Calculated defect formation energy, maximum shift of a host atom and density of states near the Fermi level for point defects in crystals that contain chromium

The values in this table are defect formation energy, maximum shift of a host atom and density of states near the Fermi level for 7 point defects in crystals that contain chromium, calculated in the unnamed plane-wave code at the PBEsol level.

| crystal | crystal structure | defect | defect formation energy (eV) | max. shift of a host atom (Å) | DOS within 0.4 eV of the Fermi level (states/eV per atom) |
|---|---|---|---|---|---|
| CrAsP | C2/m | P-on-As antisite, cell of 36 atoms | -0.42 | 0.05 | 0.371 |
| CrCoS2Br2 | – | Br-on-S antisite (site 2 of 2), sheet, cell of 36 atoms | 0.76 | 0.20 | 0.319 |
| Nb3CrS6 | P6_322 | Cr vacancy, cell of 39 atoms | 1.44 | 0.06 | 0.332 |
| CrAl | P4/nmm | Cr vacancy, cell of 31 atoms | 2.07 | 0.13 | 0.593 |
| Cr2Tl | I4/mmm | Tl-on-Cr antisite, cell of 27 atoms | 3.41 | 0.24 | 0.935 |
| Cr3B2 | P4/mbm | Cr-on-B antisite, cell of 30 atoms | 4.96 | 0.15 | 0.748 |
| HfCr2 | P6_3/mmc | Hf vacancy, cell of 35 atoms | 5.53 | 0.12 | 1.054 |

The density of states near the Fermi level and the defect formation energy broadly move together here. A higher density of states near the Fermi level usually means a higher defect formation energy, though not in every case. An example that does not fit is the P-on-As antisite in CrAsP against the Br-on-S antisite in CrCoS2Br2: 0.371 states/eV per atom against 0.319 states/eV per atom in density of states near the Fermi level, but -0.42 eV against 0.76 eV in defect formation energy, so the defect formation energy of the P-on-As antisite in CrAsP is lower. The defect formation energy is highest for the Hf vacancy in HfCr2, with 5.53 eV, and lowest for the P-on-As antisite in CrAsP, with -0.42 eV. The defects are neutral, and their energies are for atoms exchanged with the pure elements.